### Computed change in volume per atom, substitution energy and distance to the site's neighbours across point defects in crystals that contain silicon

The table below lists change in volume per atom, substitution energy and distance to the site's neighbours for 11 point defects in crystals that contain silicon. All values were calculated with PET-OMat-S+D3(BJ) in UPET.

```
crystal     crystal structure                                                              defect  change in volume (%)  substitution energy (eV)  mean distance to neighbours (Å)
Ti2PdPtSi2             Pmn2_1                                          Al-doped, cell of 24 atoms                 0.748                      0.78                            2.600
CoSi                    P2_13                                          Ga-doped, cell of 32 atoms                 0.864                      0.81                            2.549
Ti5Pd3Si8                  Pm                                          Ni-doped, cell of 32 atoms                -1.029                      0.31                            2.488
SiPbC2                    R3m  In-doped, −1% biaxial strain in the (0001) plane, cell of 28 atoms                -0.200                     -0.88                            2.176
SiC                    P6_3mc                                          Sb-doped, cell of 32 atoms                 2.645                      3.60                            2.057
Si2N2O                 Cmc2_1                                          Sb-doped, cell of 30 atoms                 3.473                      6.06                            2.053
TiSiC2                   P3m1                                          Nb-doped, cell of 48 atoms                 0.388                      0.59                            2.037
Si3N4                  P6_3/m                                          Sb-doped, cell of 28 atoms                 4.110                      6.42                            1.970
SiGeSnN4                   Pm                                          Al-doped, cell of 28 atoms                -2.415                     -2.90                            1.838
TiSiO4                  F-43m                                          Al-doped, cell of 24 atoms                 2.744                      2.21                            1.748
ZnSi2SnO7                  C2                                           B-doped, cell of 33 atoms                -1.938                      3.73                            1.482
```

Among these crystals, Sb-doped Si3N4 has the highest substitution energy (6.42 eV) and Al-doped SiGeSnN4 the lowest (-2.90 eV). Crystals with a higher substitution energy tend to have a larger change in volume per atom as well. The trend does not hold for B-doped ZnSi2SnO7 and Al-doped Ti2PdPtSi2. Although B-doped ZnSi2SnO7 has the higher substitution energy (3.73 eV versus 0.78 eV), its change in volume per atom of -1.938 % is smaller than the 0.748 % of Al-doped Ti2PdPtSi2. For the 3 crystals that contain oxygen, the substitution energy averages 4.00 eV. The other crystals average 1.09 eV.